For 15 crystals with the Heusler structure, the transverse speed of sound and mean nearest-neighbour distance were calculated with LDA, using SIESTA, and are collected in the table that follows.

| crystal | transverse speed of sound (km/s) | mean nearest-neighbour distance (Å) |
|---|---|---|
| MgNi2Sn | 2.7 | 2.61 |
| LiCo2Si | 4.5 | 2.32 |
| LiSc2Co | 2.7 | 2.70 |
| Ga2CoRu | 3.1 | 2.52 |
| LiAlAg2 | 2.5 | 2.68 |
| LiAlAu2 | 1.9 | 2.66 |
| CsNa2Bi | 1.5 | 3.45 |
| HfAlCu2 | 2.5 | 2.63 |
| Ga2RhRu | 3.1 | 2.58 |
| LiGa2Ni | 2.8 | 2.50 |
| CsNa2Sb | 1.6 | 3.40 |
| AlRu2Mo | 3.2 | 2.61 |
| Hf2CoPd | 1.6 | 2.74 |
| LiGa2Co | 2.9 | 2.48 |
| Al2CoCu | 3.4 | 2.48 |

The transverse speed of sound is highest for LiCo2Si, which reaches 4.5 km/s, and lowest for CsNa2Bi, which has 1.5 km/s. On the whole, crystals with a larger mean nearest-neighbour distance have a lower transverse speed of sound. One exception is AlRu2Mo. Its mean nearest-neighbour distance of 2.61 Å exceeds the 2.50 Å of LiGa2Ni, while its transverse speed of sound, at 3.2 km/s, is higher than that of LiGa2Ni, at 2.8 km/s.